Crystals that contain germanium: volume per atom and minimum direct gap

Here are 9 crystals that contain germanium, each with its volume per atom and minimum direct gap as calculated by rev-vdW-DF2. The calculations were run in VASP 6.6.1.

| crystal | volume per atom (Å³) | minimum direct gap (eV) |
|---|---|---|
| GePbO2 (Cmc2_1) | 16.5 | 1.8 |
| GeO (Pnma) | 16.1 | 1.7 |
| GeSn3O4 (P2_1) | 18.2 | 1.5 |
| CdGe2SnO4 (Cm) | 14.7 | 1.1 |
| AlGe2SbS5 (P3m1) | 20.5 | 0.7 |
| GeSnTe2 (P2_1/m) | 30.1 | 0.3 |
| Ge2BiSb3Te8 (Pm) | 31.6 | 0.3 |
| GeBiSbS4 (Cm) | 23.9 | 0.3 |
| SiGe5 (I-4m2) | 22.8 | 0.2 |

On the whole, the volume per atom and the minimum direct gap move in opposite directions: where the volume per atom is larger, the minimum direct gap is usually smaller. One exception is GePbO2. Its volume per atom of 16.5 Å³ is larger than the 14.7 Å³ of CdGe2SnO4, but its minimum direct gap, at 1.8 eV, is larger than that of CdGe2SnO4, at 1.1 eV. A further exception appears with GeSnTe2 and SiGe5. The volume per atom of GeSnTe2 is larger, at 30.1 Å³ compared with 22.8 Å³ for SiGe5, but its minimum direct gap, 0.3 eV, is larger than that of SiGe5, which is 0.2 eV. If we separate the 4 crystals that contain oxygen from the rest, the mean volume per atom comes to 16.4 Å³ for that group and 25.8 Å³ for the others.

It is worth keeping in mind that such calculations cannot tell whether every one of these crystals can be produced. Some of them are known only from theory.